### Outward shift of the neighbours, maximum shift of a host atom and maximum gap near the Fermi level for point defects in crystals that contain aluminium

Below are the outward shift of the neighbours, maximum shift of a host atom and maximum gap near the Fermi level of 16 point defects in crystals that contain aluminium. These were computed, not measured. We used PBE as run in VASP 6.6.1.

```
crystal,crystal structure,defect,mean outward shift of neighbours (Å),max. shift of a host atom (Å),max. gap near the Fermi level (eV)
Al2SiO5,P-1,"Si vacancy (site 2 of 2), cell of 31 atoms",0.20,0.34,4.29
Al5GaN6,Cm,"Ga-on-Al antisite (site 3 of 5), cell of 36 atoms",0.05,0.06,3.48
ScAl2Ga3N6,P31m,"N vacancy (next to 1 Al and 3 Ga), cell of 35 atoms",-0.04,0.08,2.11
Al3InAs4,R3m,"In-on-Al antisite (site 3 of 3), cell of 32 atoms",0.13,0.15,0.75
AlGa3P4,P3m1,"P vacancy (site 2 of 4), cell of 31 atoms",-0.09,0.25,0.41
InAlN2,Pmc2_1,"N vacancy (site 1 of 2), cell of 31 atoms",0.02,0.25,1.92
GaAlN2,P3m1,"N vacancy (next to 1 Al and 3 Ga), cell of 31 atoms",-0.06,0.09,1.79
Al3Ga2InN6,Cm,"Ga-on-Al antisite (site 1 of 3), cell of 36 atoms",0.05,0.06,1.92
Al4SbAs2P,Pm,"As-on-P antisite, cell of 32 atoms",0.07,0.07,0.76
GaAl3N4,Pm,"Al-on-Ga antisite, cell of 32 atoms",-0.05,0.06,3.50
Al2GaSb2As,Pm,"Ga-on-Al antisite (site 2 of 4), cell of 24 atoms",0.00,0.01,0.28
AlGaIn2O6,R3,"Al-on-In antisite (site 2 of 2), cell of 40 atoms",-0.17,0.23,2.01
Al2SbAs,P-4m2,"Sb-on-As antisite, cell of 32 atoms",0.14,0.15,1.04
AlGa4As2P3,Imm2,"P-on-As antisite, cell of 30 atoms",-0.07,0.08,1.13
Al4PN3,Pm,"N-on-P antisite, +1.5% biaxial strain in the (001) plane, cell of 32 atoms",-0.31,0.36,1.24
AlInO3,R3m,"In vacancy, cell of 34 atoms",0.24,0.30,1.94
```

- Of all the crystals, the N-on-P antisite in Al4PN3 reached the largest maximum shift of a host atom: 0.36 Å. The Ga-on-Al antisite in Al2GaSb2As had the smallest maximum shift of a host atom: 0.01 Å.
- Knowing the maximum gap near the Fermi level did not help to predict the maximum shift of a host atom here. The two were not clearly related.
- The Ga-on-Al antisite in Al3Ga2InN6 and the In vacancy in AlInO3 had nearly the same maximum gap near the Fermi level, 1.92 eV and 1.94 eV. Their maximum shift of a host atom differed clearly: 0.06 Å against 0.30 Å.
- The mean maximum shift of a host atom was 0.29 Å for the 3 crystals that contain oxygen. It was 0.13 Å for all other crystals.